The table below gives the density of states near the Fermi level and change in volume per atom of 17 point defects in crystals that contain tantalum, calculated with r2SCAN in the unnamed code.

```
crystal	crystal structure	defect	DOS within 0.4 eV of the Fermi level (states/eV per atom)	change in volume (%)
Y4TaN5	I4	As-doped, cell of 40 atoms	0.2	3.7
Ta3CN2	Cm	P-doped, cell of 36 atoms	0.4	2.8
TiTa2Si2	P4/mbm	Sb-doped, cell of 30 atoms	0.4	2.3
TaNb3N4	Imm2	6.67% Bi	0.2	2.3
HfTa2C3	Immm	Si-doped, −1.5% biaxial strain in the (001) plane, cell of 30 atoms	0.3	1.8
Ta5NbN6	Pm	Sb-doped, cell of 24 atoms	0.1	1.8
Ta4Nb4CN3	P3m1	Sb-doped, cell of 48 atoms	0.4	1.2
TaVC2	R-3m	Zr-doped, cell of 28 atoms	0.4	1.1
TaSi2	Fddd	6.25% Zr	0.3	0.7
TaCr3CN3	P3m1	B-doped, cell of 32 atoms	0.5	0.6
HfTaN2	Amm2	16.7% Zr	0.3	0.3
TiTaSi4	Amm2	W-doped, cell of 30 atoms	0.4	0.3
Zr3Ta2C5	R-3m	Na-doped, cell of 30 atoms	0.2	0.1
Ta2NbGe6	C222	Ti-doped, cell of 36 atoms	0.3	-0.2
TiTaC2	R-3m	W-doped, cell of 32 atoms	0.3	-0.5
TaAgS3	Cmcm	Mo-doped, cell of 30 atoms	0.1	-0.8
TiTaNbC3	P3m1	V-doped, cell of 24 atoms	0.3	-1.6
```

The largest change in volume per atom in the table belongs to As-doped Y4TaN5 (3.7 %). The smallest change in volume per atom belongs to V-doped TiTaNbC3 (-1.6 %). In this table the change in volume per atom and the density of states near the Fermi level vary without any obvious connection to one another. A mean change in volume per atom of 1.8 % is found for the 7 crystals that contain nitrogen, and one of 0.3 % for those that do not.